**Volume per atom, Fermi velocity, density of states near the Fermi level and minimum optical phonon frequency across a set of crystals of space group P4/mmm**

The table below lists the volume per atom, Fermi velocity, density of states near the Fermi level and minimum optical phonon frequency of 6 crystals of space group P4/mmm. All values were calculated with PBE in VASP.

| crystal | volume per atom (Å³) | mean Fermi velocity (×10⁵ m/s) | DOS within 0.2 eV of the Fermi level (states/eV per atom) | min. optical phonon at Γ (cm⁻¹) |
|---|---|---|---|---|
| TaCo2Ir | 13.1 | 2.96 | 0.838 | 122 |
| Ga2Ru | 17.2 | 8.26 | 0.374 | 119 |
| Ti2AlGa | 16.0 | 3.51 | 0.813 | 152 |
| AlCu3 | 12.6 | 10.11 | 0.305 | 151 |
| AgHgO | 18.8 | 5.27 | 0.401 | −44 |
| NbMoN2 | 10.6 | 5.29 | 0.661 | −348 |

Among these crystals, the density of states near the Fermi level is highest for TaCo2Ir, where it reaches 0.838 states/eV per atom. It is lowest for AlCu3, at 0.305 states/eV per atom. There is a tendency in the table: where the Fermi velocity is higher, the density of states near the Fermi level is usually lower. It is a tendency, not a strict law, so some crystals may not follow it. We can see an exception when we compare NbMoN2 with AgHgO. NbMoN2 has the higher Fermi velocity (5.29 ×10⁵ m/s against 5.27 ×10⁵ m/s), and yet its density of states near the Fermi level of 0.661 states/eV per atom is higher than the 0.401 states/eV per atom of AgHgO. Measured volumes are usually slightly smaller than those from PBE, so the densities from PBE tend to be slightly too low. When you read the table, look out for negative numbers. They stand for imaginary frequencies, and an imaginary frequency means the structure is not stable as it is.